# Crystals that contain tin: maximum zone-centre phonon frequency without LO shift, density of states near the Fermi level, minimum optical phonon frequency and Fermi velocity

VASP 6.6.1 calculations with PBEsol supplied the maximum zone-centre phonon frequency without LO shift, density of states near the Fermi level, minimum optical phonon frequency and Fermi velocity of the 10 crystals that contain tin tabulated below.

```
crystal,structure,"max. phonon at Γ, no LO shift (cm⁻¹)",DOS within 0.2 eV of the Fermi level (states/eV per atom),min. optical phonon at Γ (cm⁻¹),mean Fermi velocity (×10⁵ m/s)
ScPdSn,half-Heusler,210,0.938,154.45,3.35
Ni2AgSn,Heusler,210,0.545,150.62,6.37
Fe2PtSn,F-43m,205,0.644,150.19,4.04
Si2SnC,Pmm2,742,0.251,138.01,8.39
FeOs2Sn,Heusler,216,0.909,136.74,2.99
AuSnBi,P3m1,132,0.474,81.92,10.67
AlSnTe2,P4/mmm,114,0.420,45.20,6.02
CdSnP2,P3m1,325,0.165,44.15,2.97
CdSnSbP,R3m,310,0.375,40.32,4.23
HgSnTeSe,Pmm2,122,0.223,31.90,6.88
```

In this set the density of states near the Fermi level is highest for ScPdSn (0.938 states/eV per atom) and lowest for CdSnP2 (0.165 states/eV per atom). In most cases, a crystal whose density of states near the Fermi level is higher also has a higher minimum optical phonon frequency.

Compared with Ni2AgSn, FeOs2Sn has a higher density of states near the Fermi level, 0.909 states/eV per atom against 0.545 states/eV per atom. Even so, its minimum optical phonon frequency of 136.74 cm⁻¹ is lower than that of Ni2AgSn, 150.62 cm⁻¹. In the comparison of AuSnBi with Si2SnC, too, the tendency does not hold. With 0.474 states/eV per atom, AuSnBi has the higher density of states near the Fermi level of the two (Si2SnC: 0.251 states/eV per atom), yet its minimum optical phonon frequency of 81.92 cm⁻¹ is lower than the 138.01 cm⁻¹ found for Si2SnC.